## Bulk modulus, elastic constant C13 and elastic constant C44 computed for a set of crystals that contain thallium

We calculated bulk modulus, elastic constant C13 and elastic constant C44 for 8 crystals that contain thallium. All values come from PBE calculations carried out in the unnamed plane-wave code.

| crystal | bulk modulus (GPa) | C13 (GPa) | C44 (GPa) |
|---|---|---|---|
| TlSbO3 (R-3) | 19.4 | 2 | 1.8 |
| MgTl2As2 (R-3m) | 32.6 | 21 | 6.4 |
| LaMgTl (P-62m) | 46.1 | 32 | 41.8 |
| ScTl3C3 (P6_3/mmc) | 72.7 | 38 | 31.5 |
| Y2InTl5 (I4/mmm) | 47.9 | 39 | 18.1 |
| La2TlCdAg4 (P4/mmm) | 59.4 | 53 | 11.4 |
| ZnInTlO4 (R3m) | 122.2 | 87 | 39.4 |
| ZnAlTlO4 (R3m) | 148.4 | 114 | 49.8 |

As a rule, though not without exceptions, the elastic constant C13 is higher for crystals whose bulk modulus is higher. A departure from this pattern is seen for ScTl3C3 and Y2InTl5. Their bulk moduli are 72.7 GPa and 47.9 GPa, so ScTl3C3 has the higher bulk modulus, but the elastic constants C13 are 38 GPa and 39 GPa, so the elastic constant C13 of ScTl3C3 is lower.